# Crystals that contain vanadium: mean nearest-neighbour distance, density and minimum direct gap

We calculated the mean nearest-neighbour distance, density and minimum direct gap for 9 crystals that contain vanadium with r2SCAN in the unnamed plane-wave code, and the results are listed below. The mean atomic mass is worked out from the formula, not from the calculations.

| crystal | structure | mean atomic mass (u) | mean nearest-neighbour distance (Å) | density (g/cm³) | minimum direct gap (eV) |
|---|---|---|---|---|---|
| Li3VTe4 | P-43m | 72.77 | 2.605 | 3.391 | 1.344 |
| VAgS3 | R3c | 51.00 | 2.244 | 4.474 | 0.445 |
| VAlFe2 | Heusler | 47.40 | 2.450 | 6.957 | 0.445 |
| TaVO5 | P2_1/m | 44.56 | 1.784 | 5.741 | 2.118 |
| VCu3O4 | I-42m | 38.20 | 1.859 | 5.528 | 0.555 |
| NbVO5 | Cm | 31.98 | 1.760 | 4.052 | 2.348 |
| Sc3V3N8 | P-6 | 28.55 | 1.820 | 3.286 | 1.331 |
| MgV2O6 | C2/m | 24.69 | 1.732 | 3.163 | 3.131 |
| Li3VO4 | Pmn2_1 | 16.97 | 1.802 | 2.692 | 4.515 |

As a general tendency, the mean atomic mass is higher where the mean nearest-neighbour distance is larger. The trend is not followed by Sc3V3N8 and TaVO5. The mean nearest-neighbour distance of Sc3V3N8 is larger (1.820 Å, against 1.784 Å for TaVO5), while the mean atomic mass of Sc3V3N8, at 28.55 u, is lower than the 44.56 u of TaVO5. TaVO5 and Li3VO4 have nearly the same mean nearest-neighbour distance (1.784 Å and 1.802 Å), but clearly different values of the mean atomic mass: 44.56 u and 16.97 u. The mean nearest-neighbour distance runs from 1.732 Å for MgV2O6 up to 2.605 Å for Li3VTe4.